### Values of density of states near the Fermi level, degree of spin polarisation near the Fermi level and net spin moment per atom for crystals that contain iron

We calculated the density of states near the Fermi level, degree of spin polarisation near the Fermi level and net spin moment per atom of 16 crystals that contain iron with rSCAN, using VASP, and collected the results in this table. The structures used here come from an earlier relaxation with PBE.

| crystal | structure | DOS within 0.2 eV of the Fermi level (states/eV per atom) | degree of spin polarisation (%) | net moment per atom (μB) |
|---|---|---|---|---|
| Fe3Mo3Ge2 | Pmmm | 0.63 | 1 | 0.930 |
| MnFeNi3Pt3 | P4mm | 0.53 | 36 | 1.297 |
| La2AlFeO6 | P4/mmm | 0.11 | 44 | 0.467 |
| MnFeNi3Pd3 | P4mm | 0.56 | 45 | 1.274 |
| FeNiGe2 | Pmc2_1 | 0.54 | 49 | 0.411 |
| NbFePb2O6 | Amm2 | 0.09 | 53 | 0.493 |
| MnFeCo3Ni3 | P4mm | 0.69 | 54 | 1.711 |
| MnFeCo2Ni4 | Pmm2 | 0.66 | 56 | 1.579 |
| Fe3Co2Pt | Cmmm | 0.69 | 59 | 2.191 |
| FeCoNi2 | Cmmm | 0.63 | 60 | 1.540 |
| Fe3Co2Pd | Cmmm | 0.76 | 64 | 2.193 |
| FeNi2Pt | P4mm | 1.04 | 68 | 1.186 |
| MnFeNi2 | C2/m | 0.94 | 68 | 1.930 |
| Fe2CoPd | P-6m2 | 1.13 | 75 | 2.012 |
| FeNi | CsCl type | 1.30 | 77 | 1.906 |
| Li2FeTe2 | P-4m2 | 0.23 | 99 | 0.800 |

Crystals with a higher density of states near the Fermi level tend to have a larger net spin moment per atom as well. FeNi2Pt doesn't follow this tendency: its density of states near the Fermi level is higher than that of MnFeCo2Ni4 (1.04 states/eV per atom against 0.66 states/eV per atom), yet its net spin moment per atom is smaller (1.186 μB against 1.579 μB).